## Point defects in crystals that contain selenium: substitution energy and change in volume per atom

For 7 point defects in crystals that contain selenium I ran SevenNet-l3i5+D3(BJ) calculations in SevenNet 0.13.0 to get the substitution energy and change in volume per atom. The values are in the table.

| crystal | crystal structure | defect | substitution energy (eV) | change in volume (%) |
|---|---|---|---|---|
| Cu2HgSiSe4 | I-4 | Bi-doped, cell of 32 atoms | 0.91 | 3.26 |
| Bi2SeO2 | I4/mmm | S-doped, cell of 25 atoms | −0.04 | −0.87 |
| FeSe2 | Pnnm | S-doped, cell of 24 atoms | −0.35 | −1.17 |
| InSe | P6_3/mmc | Al-doped, cell of 32 atoms | −0.30 | −1.33 |
| Al4TeSe2S | P3m1 | Br-doped, cell of 32 atoms | −0.05 | −0.22 |
| PtSnSeS3 | Pm | Ti-doped, cell of 24 atoms | −2.47 | −2.44 |
| PtSeS | P3m1 | Bi-doped, cell of 24 atoms | 0.65 | 3.57 |

I get the smallest change in volume per atom for Ti-doped PtSnSeS3 (−2.44 %) and the largest change in volume per atom for Bi-doped PtSeS (3.57 %). On the whole the change in volume per atom goes up with the substitution energy, with some exceptions. One exception is Bi-doped Cu2HgSiSe4: its substitution energy is higher than that of Bi-doped PtSeS (0.91 eV against 0.65 eV), yet its change in volume per atom is smaller (3.26 % against 3.57 %). All defects are neutral, and the energies are for atoms exchanged with the pure elements.